### Results for crystals that contain tin: Poisson's ratio and shear modulus

Here are the Poisson's ratio and shear modulus of 6 crystals that contain tin. None of these values is taken from experiment: each comes from my own LDA calculation in the unnamed plane-wave code.

| crystal | structure | Poisson's ratio | shear modulus (GPa) |
|---|---|---|---|
| Ge2SnPbSe4 | P4/mmm | 0.239 | 40 |
| GeSnPb2Se4 | P4/mmm | 0.254 | 36 |
| Sn2Pb2Se3S | I4/mmm | 0.269 | 33 |
| Sc2CdSnO6 | P-6m2 | 0.402 | 32 |
| GeSn3 | P2/m | 0.281 | 25 |
| CuSnO2 | P4mm | 0.334 | 15 |

In this table Ge2SnPbSe4 has the highest shear modulus, 40 GPa, and CuSnO2 the lowest, 15 GPa. In most cases, the crystal with the higher shear modulus has the lower Poisson's ratio.

One counterexample is Sc2CdSnO6 compared with GeSn3. Its shear modulus is higher (32 GPa versus 25 GPa), while its Poisson's ratio is higher (0.402 versus 0.281). Averaged over the 3 crystals that contain lead, the shear modulus is 36 GPa. The remaining crystals average 24 GPa.